Here you find 8 crystals of space group P2/m, each with its lattice parameter b, lattice parameter a and density. These numbers come from CHGNet 0.3.0+D3(BJ) calculations run in the chgnet package.

```
crystal    b (Å)  a (Å)  density (g/cm³)
SiGe3O8     2.85   4.38              5.7
TiGe3O8     2.91   4.49              5.6
Ge3SnO8     2.99   4.52              6.3
HfGe3O8     2.99   4.56              7.0
HfTiS4      3.48   5.67              4.9
ZrSnS4      3.66   5.67              4.3
ZrHfMo2O8   3.57   6.18              7.6
MgZnCl4     3.61   6.27              2.9
```

Crystals with a larger lattice parameter b mostly have a larger lattice parameter a as well. ZrSnS4 and ZrHfMo2O8 go against this tendency. With a lattice parameter b of 3.66 Å, ZrSnS4 is above ZrHfMo2O8 (3.57 Å), while the lattice parameter a of ZrSnS4, 5.67 Å, is smaller than that of ZrHfMo2O8, 6.18 Å.